### Band gap, mean nearest-neighbour distance and density of crystals of 5 elements

For each of 19 crystals of 5 elements the table gives band gap, mean nearest-neighbour distance and density from PBEsol calculations run in GPAW.

```
crystal                 band gap (eV)  mean nearest-neighbour distance (Å)  density (g/cm³)
ScAlCdTe2S2 (C2)                1.669                                 2.43            4.184
YScV2Si4S4 (I4mm)               0.000                                 2.52            4.225
SrCaScVO6 (I-4)                 1.526                                 2.02            4.532
ScAlGaInAs4 (Pm)                0.603                                 2.51            4.545
ZnAlInTe2S2 (C2)                0.922                                 2.42            4.672
AlGa2InSbAs3 (Cm)               0.289                                 2.50            5.096
Ca2Mg2ScHfGe4 (Amm2)            0.000                                 2.72            5.170
Al2In2BiSbAs2 (Pmm2)            0.000                                 2.59            5.465
KCaZrTaO6 (F-43m)               2.689                                 2.16            5.612
NaSc2AgTe2Se2 (P4/mmm)          0.000                                 2.82            5.699
AlIn2TlSbAs3 (Cm)               0.000                                 2.59            5.873
In2Sn2IBrO6 (Fmmm)              0.000                                 2.14            6.526
SrHfTiSnO6 (F-43m)              2.336                                 2.14            6.834
BaSrZrHfO6 (P4/mmm)             3.289                                 2.24            6.879
ZrHfCo4Si3Ge (Amm2)             0.000                                 2.35            8.210
La2Al3Ga3Pd3Pt (P3m1)           0.000                                 2.70            8.247
V2FeCoNi6Pd6 (I-42m)            0.000                                 2.56           10.088
Au4Pb2SbAsP2 (Cm)               0.000                                 2.46           10.177
TaNbW6Si6Ge2 (Fmm2)             0.000                                 2.61           11.710
```

The largest mean nearest-neighbour distance belongs to NaSc2AgTe2Se2, at 2.82 Å, and the smallest mean nearest-neighbour distance to SrCaScVO6, at 2.02 Å. In this table, a larger mean nearest-neighbour distance usually comes with a smaller band gap.

An exception: ScAlGaInAs4 has a larger mean nearest-neighbour distance than In2Sn2IBrO6 (2.51 Å against 2.14 Å), yet its band gap is larger (0.603 eV against 0.000 eV). The same deviation occurs for AlGa2InSbAs3 and ZrHfCo4Si3Ge. With 2.50 Å against 2.35 Å, AlGa2InSbAs3 has the larger mean nearest-neighbour distance, yet its band gap of 0.289 eV is larger than the 0.000 eV of ZrHfCo4Si3Ge. With almost equal mean nearest-neighbour distances, 2.16 Å for KCaZrTaO6 and 2.14 Å for In2Sn2IBrO6, the two crystals still differ clearly in band gap: 2.689 eV against 0.000 eV.